## Crystals of space group Pmm2 that contain phosphorus: calculated density and lattice parameter a

The following table gives calculated values of density and lattice parameter a for 6 crystals of space group Pmm2 that contain phosphorus. The calculations were carried out in the chgnet package at the CHGNet 0.3.0 level.

```
crystal,density (g/cm³),a (Å)
ZrHfW2P4,9.7,3.2941
AlGa3P4,3.6,3.8884
Al4As3P,3.3,3.9844
Ga4As3P,4.9,3.9984
Al3InAs2P2,3.6,4.0213
AlInAsP,4.2,4.0640
```

No evident connection between the lattice parameter a and the density can be read from the table. The lattice parameter a spans a range from 3.2941 Å for ZrHfW2P4 up to 4.0640 Å for AlInAsP. Calculations of this kind do not show whether all of these crystals can actually be made, and some of them exist only on paper.